Data on density of states near the Fermi level and mean nearest-neighbour distance for films that contain platinum

Calculations with PBE in Quantum ESPRESSO give the density of states near the Fermi level and mean nearest-neighbour distance of 10 films that contain platinum, collected in the table.

| crystal | crystal structure | film | DOS within 0.2 eV of the Fermi level (states/eV per atom) | mean nearest-neighbour distance (Å) |
|---|---|---|---|---|
| PtIrO4(010) | Cmmm | 9.7 Å | 0.603 | 1.9838 |
| PtSi(010) | Pnma | 5.4 Å | 0.406 | 2.3965 |
| PdPtSi2(010) | Pmc2_1 | 18.2 Å | 0.433 | 2.4264 |
| TiPtSi2(100) | Pmn2_1 | 5.4 Å | 0.949 | 2.4751 |
| VNiPt(010) | Imm2 | 7.3 Å | 1.298 | 2.5073 |
| CuPt(11-20) | R-3m | 8.2 Å | 0.863 | 2.6126 |
| ZrPtGe2(100) | Pmn2_1 | 4.1 Å | 0.548 | 2.6449 |
| Pt3W(100) | I4/mmm | 7.8 Å | 0.637 | 2.6483 |
| Cu5Ag2Pt7(11-20) | – | 10 Å, Ag at the surface | 0.623 | 2.6597 |
| PdPtBiSb(11-20) | P3m1 | 6.4 Å | 0.533 | 2.7103 |

The data give no clear link between the mean nearest-neighbour distance and the density of states near the Fermi level. The density of states near the Fermi level spans from 0.406 states/eV per atom for PtSi(010) to 1.298 states/eV per atom for VNiPt(010).